The defect formation energy and maximum shift of a host atom of point defects in crystals that contain indium as calculated

I used the unnamed code with r2SCAN to calculate the defect formation energy and maximum shift of a host atom of 12 point defects in crystals that contain indium. The table collects the results.

| crystal | crystal structure | defect | defect formation energy (eV) | max. shift of a host atom (Å) |
|---|---|---|---|---|
| Al3Ga2InN6 | Pm | Al vacancy (site 2 of 3), cell of 23 atoms | 8.832 | 0.3 |
| YSc2InN4 | I-4m2 | In vacancy, −0.75% biaxial strain in the (001) plane, cell of 39 atoms | 4.789 | 0.1 |
| InN | rock salt | In vacancy, cell of 31 atoms | 4.578 | 0.2 |
| AlIn2N3 | P3m1 | N vacancy (site 2 of 6), cell of 47 atoms | 3.692 | 0.3 |
| Sc6In2O | Fm-3m | In interstitial, cell of 37 atoms | 2.692 | 1.3 |
| In2SbP | R3m | P vacancy, cell of 27 atoms | 2.380 | 1.2 |
| In4SbP3 | P3m1 | Sb-on-In antisite (site 3 of 4), cell of 32 atoms | 2.152 | 0.1 |
| Ca3InO | Pm-3m | In vacancy, cell of 34 atoms | 1.857 | 0.1 |
| Ga4InCu3O8 | Pmm2 | In-on-Ga antisite (site 1 of 2), cell of 32 atoms | 1.458 | 0.1 |
| LuInPd | P-62m | Pd vacancy (next to 6 In and 3 Lu), cell of 26 atoms | 1.453 | 0.3 |
| In4SbPN2 | Cm | N vacancy (site 1 of 2), cell of 31 atoms | -1.148 | 1.6 |
| Y3Al2GaIn2N8 | Cm | Y-on-In antisite (site 2 of 2), cell of 32 atoms | -3.979 | 0.4 |

In this table the highest defect formation energy belongs to the Al vacancy in Al3Ga2InN6, with 8.832 eV, and the lowest defect formation energy to the Y-on-In antisite in Y3Al2GaIn2N8, with -3.979 eV. Sorting the crystals by maximum shift of a host atom does not bring their defect formation energy into any recognisable order.

For the neutral defects listed, the energies are relative to the pure elements, with which atoms are exchanged.